The table holds calculated change in volume per atom, substitution energy and distance to the site's neighbours. It covers 11 copper-doped crystals that contain palladium. The method is PBEsol, and the program is VASP 6.6.1.

| crystal | crystal structure | defect | change in volume (%) | substitution energy (eV) | mean distance to neighbours (Å) |
|---|---|---|---|---|---|
| LiAl2AgPd4 | R-3m | Cu-doped, cell of 32 atoms | −1.3 | −0.36 | 2.78 |
| Pd2Pt | P-3m1 | Cu-doped, cell of 27 atoms | −0.8 | −0.10 | 2.72 |
| PdPtS2 | Pmm2 | Cu-doped, cell of 32 atoms | −0.2 | 0.64 | 2.27 |
| TiPd2WSi4 | P4/mmm | Cu-doped, cell of 32 atoms | −0.4 | 0.95 | 2.79 |
| PdTe2 | Pa-3 | Cu-doped, cell of 24 atoms | −0.2 | 0.95 | 2.70 |
| PdPtSi | I-4m2 | Cu-doped, cell of 24 atoms | −0.5 | 1.11 | 2.44 |
| Cd3Pd | Cu3Au type | Cu-doped, cell of 32 atoms | 0.0 | 1.25 | 2.94 |
| Pd2Si | antifluorite | Cu-doped, cell of 24 atoms | −0.4 | 1.25 | 2.44 |
| CoPdSi4 | P4/mmm | Cu-doped, cell of 24 atoms | −1.0 | 1.31 | 2.43 |
| ZnPdP4 | Pc | Cu-doped, cell of 24 atoms | −0.2 | 1.39 | 2.53 |
| MgPd5P | P4/mmm | Cu-doped, cell of 28 atoms | −0.9 | 2.03 | 2.74 |

The distance to the site's neighbours ranges from 2.27 Å for Cu-doped PdPtS2 to 2.94 Å for Cu-doped Cd3Pd. Knowing the distance to the site's neighbours of a crystal here says little about its substitution energy. The mean distance to the site's neighbours is 2.48 Å for the 3 crystals that contain platinum. For the remaining crystals it is 2.67 Å. Each defect energy assumes exchange of atoms with the pure elements. No charged defects are considered.